This entry collects degree of spin polarisation near the Fermi level and density of states near the Fermi level for 10 crystals of the CdI2 type. None of the values is measured: I calculated all of them in FLEUR MaX-R8.1 with PBE. The structures used here had been relaxed beforehand with PBEsol, not with the method of the calculations themselves.

```json
[
  {"crystal": "Ni2Pt", "degree of spin polarisation (%)": 74, "DOS within 0.2 eV of the Fermi level (states/eV per atom)": 1.51},
  {"crystal": "CoAg2", "degree of spin polarisation (%)": 65, "DOS within 0.2 eV of the Fermi level (states/eV per atom)": 0.82},
  {"crystal": "Co2Cu", "degree of spin polarisation (%)": 54, "DOS within 0.2 eV of the Fermi level (states/eV per atom)": 0.71},
  {"crystal": "CoCu2", "degree of spin polarisation (%)": 53, "DOS within 0.2 eV of the Fermi level (states/eV per atom)": 0.74},
  {"crystal": "Fe2Ni", "degree of spin polarisation (%)": 49, "DOS within 0.2 eV of the Fermi level (states/eV per atom)": 1.24},
  {"crystal": "Co2Ru", "degree of spin polarisation (%)": 23, "DOS within 0.2 eV of the Fermi level (states/eV per atom)": 1.40},
  {"crystal": "FeMo2", "degree of spin polarisation (%)": 19, "DOS within 0.2 eV of the Fermi level (states/eV per atom)": 0.72},
  {"crystal": "Co2Ir", "degree of spin polarisation (%)": 18, "DOS within 0.2 eV of the Fermi level (states/eV per atom)": 1.29},
  {"crystal": "CoIr2", "degree of spin polarisation (%)": 15, "DOS within 0.2 eV of the Fermi level (states/eV per atom)": 1.05},
  {"crystal": "CoRu2", "degree of spin polarisation (%)": 2, "DOS within 0.2 eV of the Fermi level (states/eV per atom)": 1.37}
]
```

The density of states near the Fermi level does not follow the degree of spin polarisation near the Fermi level in any clear way here. No crystal here exceeds the degree of spin polarisation near the Fermi level of Ni2Pt, which is 74 %, and none falls below that of CoRu2, which is 2 %.